# Calculated substitution energy and maximum gap near the Fermi level for arsenic-doped crystals

The substitution energy and maximum gap near the Fermi level given here for 6 arsenic-doped crystals are results of r2SCAN calculations carried out with VASP.

```
crystal,crystal structure,defect,substitution energy (eV),max. gap near the Fermi level (eV)
SiC,P6_3mc,"As-doped, cell of 72 atoms",4.7,2.357
Zn2PN3,Cmc2_1,"As-doped, cell of 36 atoms",2.9,2.919
Cd2TeSe,P3m1,"As-doped, cell of 36 atoms",2.0,0.743
WTeSe,–,"As-doped, sheet, cell of 36 atoms",1.7,1.247
RuSi,P2_13,"As-doped, cell of 32 atoms",1.4,0.262
GaInP2,Cm,"As-doped, cell of 36 atoms",0.1,0.787
```

A substitution energy of 4.7 eV is calculated for As-doped SiC, the highest value in the table. The lowest, 0.1 eV, belongs to As-doped GaInP2. Where the substitution energy is higher, the maximum gap near the Fermi level is usually larger too. As-doped SiC does not follow this tendency. Compared with As-doped Zn2PN3, it has the higher substitution energy (4.7 eV against 2.9 eV), but the smaller maximum gap near the Fermi level (2.357 eV against 2.919 eV). The energies listed are for neutral defects. Atoms are taken as exchanged with the pure elements.